### Computed volume per atom and density for a set of crystals with the zinc-blende structure that contain oxygen

For 7 crystals with the zinc-blende structure that contain oxygen, the volume per atom and density listed here were calculated with PET-OMat-S, using UPET 0.3.1. As for the mean atomic mass, it follows from the formula and involves no calculation.

```
crystal  volume per atom (Å³)  mean atomic mass (u)  density (g/cm³)
GdO                    19.454                  86.6            7.394
CdO                    17.094                  64.2            6.237
NdO                    21.368                  80.1            6.226
CuO                    11.529                  39.8            5.729
ZnO                    12.396                  40.7            5.451
BeO                     7.063                  12.5            2.940
MgO                    12.288                  20.2            2.723
```

With 21.368 Å³, NdO has the largest volume per atom in the table, and BeO has the smallest, at 7.063 Å³. Where the mean atomic mass is higher, the volume per atom is usually larger too. An exception appears with GdO and NdO. Although GdO has the higher mean atomic mass (86.6 u against 80.1 u), its volume per atom of 19.454 Å³ is smaller than the 21.368 Å³ of NdO.